## Point defects in crystals that contain selenium and their maximum gap near the Fermi level, distance to the site's neighbours and change in volume per atom

For 9 point defects in crystals that contain selenium, this entry gives maximum gap near the Fermi level, distance to the site's neighbours and change in volume per atom as obtained from r2SCAN+D3(BJ) calculations in VASP.

```
crystal       crystal structure                      defect  max. gap near the Fermi level (eV)  mean distance to neighbours (Å)  change in volume (%)
ZrHfSn2Se4S4               C2/m                       25% N                               0.505                            2.101                 −5.15
BiSbTe2Se                    Pm                    12.5% As                               0.252                            2.989                 −4.17
TiSn2Se2S4                 P3m1                    12.5% Al                               0.229                            2.507                 −1.42
In8Se7S                      Pm                    6.25% Cd                               0.647                            2.669                 −0.54
WMoSe2S2                     Pm                     12.5% P                               0.343                            2.389                 −0.51
W2Te2SeS                   P3m1  Br-doped, cell of 24 atoms                               0.425                            2.632                 −0.15
Hf2Se3S                      Pm  Sb-doped, cell of 24 atoms                               0.372                            2.883                 −0.03
Mo2TeSeS2                  P3m1  Sb-doped, cell of 24 atoms                               0.254                            2.743                  0.89
HfSnSe4                   P-3m1  Br-doped, cell of 24 atoms                               0.585                            2.893                  1.27
```

In8Se7S with 6.25% Cd shows the largest maximum gap near the Fermi level in the table (0.647 eV), while TiSn2Se2S4 with 12.5% Al shows the smallest (0.229 eV). The maximum gap near the Fermi level gives little guide to the change in volume per atom here. The 3 crystals that contain tellurium have a mean maximum gap near the Fermi level of 0.310 eV. The others average 0.447 eV. BiSbTe2Se with 12.5% As and Sb-doped Mo2TeSeS2 have nearly the same maximum gap near the Fermi level, 0.252 eV and 0.254 eV, but clearly different changes in volume per atom, −4.17 % and 0.89 %.